Computed maximum shift of a host atom and outward shift of the neighbours for arsenic vacancies in crystals that contain arsenic

We calculated the maximum shift of a host atom and outward shift of the neighbours of 16 arsenic vacancies in crystals that contain arsenic with MACE-MPA-0+D3(BJ), running the calculations in MACE 0.3.16. The table gathers the results.

<table>
<tr><th>crystal</th><th>crystal structure</th><th>defect</th><th>max. shift of a host atom (Å)</th><th>mean outward shift of neighbours (Å)</th></tr>
<tr><td>B6As</td><td>R-3m</td><td>As vacancy, cell of 55 atoms</td><td>0.12</td><td>0.048</td></tr>
<tr><td>Al2GaAs3</td><td>P3m1</td><td>As vacancy (next to 3 Al and 1 Ga), cell of 23 atoms</td><td>0.72</td><td>−0.362</td></tr>
<tr><td>Al3BAs4</td><td>R3m</td><td>As vacancy (site 4 of 4), cell of 31 atoms</td><td>0.41</td><td>−0.381</td></tr>
<tr><td>Ga2AsP</td><td>P-4m2</td><td>As vacancy, +1% biaxial strain in the (001) plane, cell of 31 atoms</td><td>0.44</td><td>−0.442</td></tr>
<tr><td>BAsO4</td><td>I-4</td><td>As vacancy, cell of 29 atoms</td><td>0.90</td><td>−0.448</td></tr>
<tr><td>AlGa5As6</td><td>C222</td><td>As vacancy (next to 4 Ga), cell of 23 atoms</td><td>0.49</td><td>−0.436</td></tr>
<tr><td>GaInAs2</td><td>Cm</td><td>As vacancy (site 6 of 6), cell of 23 atoms</td><td>0.60</td><td>−0.503</td></tr>
<tr><td>Al2InAs2P</td><td>Imm2</td><td>As vacancy, cell of 29 atoms</td><td>0.78</td><td>−0.357</td></tr>
<tr><td>Ga3In4As7</td><td>R3m</td><td>As vacancy (site 4 of 7), cell of 41 atoms</td><td>1.13</td><td>−0.450</td></tr>
<tr><td>In5Sb2As3</td><td>R3m</td><td>As vacancy (site 3 of 3), cell of 29 atoms</td><td>1.33</td><td>−0.491</td></tr>
<tr><td>InAs</td><td>zinc blende</td><td>As vacancy, cell of 31 atoms</td><td>0.56</td><td>−0.555</td></tr>
<tr><td>Ga2BAs3</td><td>Imm2</td><td>As vacancy (next to 2 B and 2 Ga), cell of 29 atoms</td><td>0.65</td><td>0.094</td></tr>
<tr><td>Ga5BAs6</td><td>P3m1</td><td>As vacancy (site 4 of 6), cell of 47 atoms</td><td>1.23</td><td>1.018</td></tr>
<tr><td>Al2InSbAs2</td><td>Imm2</td><td>As vacancy (next to 2 Al and 2 In), cell of 29 atoms</td><td>0.76</td><td>−0.464</td></tr>
<tr><td>GaIn4As5</td><td>R3m</td><td>As vacancy (site 1 of 5), cell of 29 atoms</td><td>0.61</td><td>−0.536</td></tr>
<tr><td>Al5AsP4</td><td>I-4</td><td>As vacancy, cell of 39 atoms</td><td>0.40</td><td>−0.400</td></tr>
</table>

Of all the crystals listed, the As vacancy in In5Sb2As3 has the largest maximum shift of a host atom and the As vacancy in B6As the smallest maximum shift of a host atom, with 1.33 Å and 0.12 Å. Knowing the maximum shift of a host atom of a crystal in this table tells you little about its outward shift of the neighbours.